The table below lists the mean nearest-neighbour distance, density and formation energy of 10 crystals of space group Pmc2_1, calculated with PBEsol in GPAW. The column for mean atomic mass needs no calculation, since it follows from the chemical formula.

```
crystal     mean atomic mass (u)  mean nearest-neighbour distance (Å)  density (g/cm³)  formation energy (eV/atom)
AlBP2                       24.9                               2.0792            2.637                     −0.2992
MgZnO2                      30.4                               1.9691            4.261                     −2.0629
Ti2SiGe                     49.1                               2.5122            5.405                     −0.7486
GeSnSeS                     75.6                               2.5115            5.544                     −0.3811
NiPdSi2                     55.3                               2.3292            6.944                     −0.5862
TiNi2MoSi2                  52.9                               2.3619            6.959                     −0.7466
TiCo2MoSi2                  53.0                               2.3504            7.070                     −0.7541
FeNiB2                      34.0                               1.9534            7.320                     −0.3971
ZrIrSi2                     84.9                               2.5245            8.916                     −0.6170
PdPtSiGe                   100.6                               2.4582           10.847                     −0.5862
```

As a rule, though with some exceptions, the crystals with the higher mean atomic masses also have the higher densities. For GeSnSeS (mean atomic mass 75.6 u, density 5.544 g/cm³) and FeNiB2 (mean atomic mass 34.0 u, density 7.320 g/cm³), the tendency fails: the higher mean atomic mass belongs to GeSnSeS, yet its density is lower.

The lower density of GeSnSeS compared with FeNiB2 comes from its volume per atom, 22.6 Å³ against 7.7 Å³. This outweighs the heavier atoms of GeSnSeS, since density is simply mean atomic mass over volume per atom. The 6 crystals that contain silicon have a mean density of 7.690 g/cm³, and the others one of 4.941 g/cm³. The density ranges from 2.637 g/cm³ for AlBP2 to 10.847 g/cm³ for PdPtSiGe.